The table lists the bulk modulus, volume per atom and Young's modulus of 7 crystals of space group Pmn2_1. All values were calculated with MACE-MPA-0+D3(BJ) in MACE 0.3.16.

```
crystal  bulk modulus (GPa)  volume per atom (Å³)  Young's modulus (GPa)
In2TeSe                  24                 32.54                   31.9
GaAlSb2                  58                 28.80                   67.8
GaAlAs2                  82                 22.81                   94.4
GaAlP2                   92                 20.33                  108.9
InAlN2                  147                 12.71                  185.0
ScAlN2                  157                 11.67                  186.3
GaAlN2                  182                 10.94                  269.9
```

No crystal in the table exceeds the bulk modulus of GaAlN2, which is 182 GPa. None falls below that of In2TeSe, which is 24 GPa. Every crystal holds the same rank in Young's modulus as in bulk modulus. The mean bulk modulus is 162 GPa for the 3 crystals that contain nitrogen. For the rest it is 64 GPa.